Listed below are the minimum direct gap, density, mean nearest-neighbour distance and effective hole mass of 7 crystals of space group I4/mmm. All values were calculated with r2SCAN in the unnamed plane-wave code.

| crystal | minimum direct gap (eV) | density (g/cm³) | mean nearest-neighbour distance (Å) | hole mass (mₑ) |
|---|---|---|---|---|
| In2Pb3O5F2 | 2.617 | 8.518 | 2.267 | 0.8 |
| Li2Ta2PbO7 | 3.351 | 8.093 | 2.037 | 1.0 |
| SrCu2S2 | 1.441 | 5.201 | 2.540 | 1.5 |
| Mg3Zn2O5 | 3.945 | 4.971 | 2.108 | 0.9 |
| SrCaSb | 0.394 | 3.992 | 3.351 | 1.5 |
| CaSe2 | 0.926 | 3.968 | 2.636 | 0.6 |
| K3Na2Br5 | 4.802 | 2.871 | 3.122 | 1.5 |

Where the mean nearest-neighbour distance is larger, the density is mostly lower. One exception is In2Pb3O5F2, whose mean nearest-neighbour distance (2.267 Å) is larger than that of Li2Ta2PbO7 (2.037 Å) while its density (8.518 g/cm³) is higher than that of Li2Ta2PbO7 (8.093 g/cm³). Of all entries, SrCaSb has the largest mean nearest-neighbour distance and Li2Ta2PbO7 the smallest mean nearest-neighbour distance, with 3.351 Å and 2.037 Å.